## Crystals of two elements: Debye temperature and density

The table below lists the Debye temperature and density of 12 crystals of two elements, which we calculate with PET-OMat-S in UPET 0.3.1. Unlike the other values, the mean atomic mass follows directly from the formula.

| crystal | structure | elastic Debye temperature (K) | mean atomic mass (u) | density (g/cm³) |
|---|---|---|---|---|
| AlN | P6_3/mmc | 907.1 | 20 | 3.429 |
| Al5Co | P2/m | 471.2 | 32 | 3.654 |
| TiO2 | Pbcn | 659.3 | 27 | 4.204 |
| TiC | rock salt | 873.6 | 30 | 4.874 |
| TaS4 | P4/mcc | 378.3 | 62 | 5.531 |
| Ga4Au | Ccce | 159.7 | 95 | 8.200 |
| PtP2 | C2/c | 363.7 | 86 | 8.297 |
| BiSb3 | Fm-3m | 116.9 | 144 | 8.361 |
| VCu8 | I4/mmm | 328.4 | 62 | 8.487 |
| YHg | CsCl type | 189.2 | 145 | 9.299 |
| Co2Rh | CdI2 type | 464.8 | 74 | 10.018 |
| Cr5W3 | Cmm2 | 440.1 | 101 | 12.448 |

AlN shows the highest Debye temperature in the table, at 907.1 K, while BiSb3 has the lowest, at 116.9 K. As a rule, where the Debye temperature is higher, the mean atomic mass is lower. The tendency does not hold for Cr5W3 and VCu8. With 440.1 K against 328.4 K, Cr5W3 has the higher Debye temperature, yet its mean atomic mass (101 u) is higher than that of VCu8 (62 u).